**Computed change in volume per atom, distance to the site's neighbours and substitution energy for a set of boron-doped crystals that contain germanium**

We report the change in volume per atom, distance to the site's neighbours and substitution energy of 11 boron-doped crystals that contain germanium. Every value results from a calculation with SevenNet-0 in SevenNet.

```
crystal   crystal structure                     defect  change in volume (%)  mean distance to neighbours (Å)  substitution energy (eV)
In2Ge2O7               C2/m  B-doped, cell of 33 atoms                 -4.28                           1.5187                       0.4
Si3Ge3N8                 R3  B-doped, cell of 28 atoms                 -2.35                           1.6222                       2.5
Ge2SiN4                 R3m  B-doped, cell of 28 atoms                 -1.29                           1.7702                       3.2
SnGeSiC                 R3m  B-doped, cell of 28 atoms                  1.00                           2.0271                      -0.5
GeC             zinc blende  B-doped, cell of 32 atoms                  0.81                           2.0457                       0.2
Ge                  diamond  B-doped, cell of 32 atoms                 -3.69                           2.1256                       1.0
Si2Ge                    Cm  B-doped, cell of 24 atoms                 -2.96                           2.1532                       0.8
GeSn            zinc blende  B-doped, cell of 32 atoms                 -4.27                           2.1542                       1.3
Si5Ge                 I-4m2  B-doped, cell of 30 atoms                 -2.38                           2.1555                       0.8
SiGe5                  P3m1  B-doped, cell of 36 atoms                 -2.38                           2.1615                       1.3
Si3Ge5                 P3m1  B-doped, cell of 32 atoms                 -2.44                           2.1790                       1.3
```

No systematic connection between distance to the site's neighbours and change in volume per atom appears in these data. The change in volume per atom ranges from -4.28 % for B-doped In2Ge2O7 to 1.00 % for B-doped SnGeSiC. We consider only neutral defects, and their energies use the pure elements as reference for added or removed atoms.